The table lists gap between filled and empty levels and substitution energy for 12 selenium-doped crystals that contain oxygen, calculated at the r2SCAN level with VASP 6.6.1.

```
crystal    crystal structure                      defect  gap between filled and empty levels (eV)  substitution energy (eV)
ZnAl2O4               spinel  Se-doped, cell of 28 atoms                                     2.899                     6.664
ZnWO4                   P2/c  Se-doped, cell of 24 atoms                                     2.666                     4.247
LiNbO3                   R-3  Se-doped, cell of 40 atoms                                     2.834                     4.526
Ac2BrClO2               P4mm  Se-doped, cell of 24 atoms                                     0.585                     3.103
SrSiO3                   P-1  Se-doped, cell of 30 atoms                                     4.659                     4.813
InCuO2                  R-3m  Se-doped, cell of 28 atoms                                     0.681                     3.350
PbO2                  rutile  Se-doped, cell of 24 atoms                                     0.175                     2.768
GeO2                P4_2/mnm  Se-doped, cell of 48 atoms                                     2.148                     5.334
Bi2TeO2               I4/mmm  Se-doped, cell of 25 atoms                                     0.295                    -0.358
Na6BrClO2              Fm-3m  Se-doped, cell of 40 atoms                                     0.000                     2.126
SrTiO3                I4/mcm  Se-doped, cell of 40 atoms                                     1.239                     9.575
MgO2                    Pa-3  Se-doped, cell of 48 atoms                                     3.460                     3.470
```

The gap between filled and empty levels tends to follow the substitution energy: a higher substitution energy usually comes with a larger gap between filled and empty levels. Se-doped SrTiO3 and Se-doped MgO2 go against this tendency: Se-doped SrTiO3 has the higher substitution energy (9.575 eV against 3.470 eV), yet its gap between filled and empty levels is smaller (1.239 eV against 3.460 eV). Among these crystals, the highest substitution energy belongs to Se-doped SrTiO3 and the lowest substitution energy to Se-doped Bi2TeO2. Only neutral defects are considered. The pure elements serve as the source and sink for added or removed atoms.